## Table of point defects in crystals that contain antimony with density of states near the Fermi level and maximum atomic spin moment

Below are density of states near the Fermi level and maximum atomic spin moment for 7 point defects in crystals that contain antimony. All numbers come from our own LDA calculations in SIESTA 5.4.2. Before these calculations, another method, PBEsol, relaxes the crystal structures.

```
crystal	crystal structure	defect	DOS within 0.4 eV of the Fermi level (states/eV per atom)	max. spin moment of an atom (μB)
Cr3NiSb4	P-3m1	6.25% As	0.71	2.85
Mn2Cu2SbAs	P4mm	Cu vacancy, cell of 23 atoms	0.64	3.46
MnNi2Sb	Heusler	Pd-doped, cell of 32 atoms	0.59	3.42
MnPtSb	P4_2/mmc	12.5% Cu	0.51	4.00
MnNiSb	half-Heusler	Sb interstitial, cell of 25 atoms	0.50	3.75
MnCuSb	I-4m2	O interstitial, cell of 25 atoms	0.46	3.90
Mn2NiAuSb2	R3m	Au-on-Ni antisite, cell of 24 atoms	0.42	4.08
```

Cr3NiSb4 with 6.25% As has the highest density of states near the Fermi level in the table, at 0.71 states/eV per atom, and the Au-on-Ni antisite in Mn2NiAuSb2 the lowest, at 0.42 states/eV per atom. The table shows the density of states near the Fermi level mostly running against the maximum atomic spin moment: larger maximum atomic spin moment, lower density of states near the Fermi level. Not every pair follows the pattern. For the Cu vacancy in Mn2Cu2SbAs and Pd-doped MnNi2Sb, the maximum atomic spin moments are 3.46 μB and 3.42 μB, so the Cu vacancy in Mn2Cu2SbAs has the larger maximum atomic spin moment, yet the densities of states near the Fermi level are 0.64 states/eV per atom and 0.59 states/eV per atom, and the density of states near the Fermi level of the Cu vacancy in Mn2Cu2SbAs is the higher one.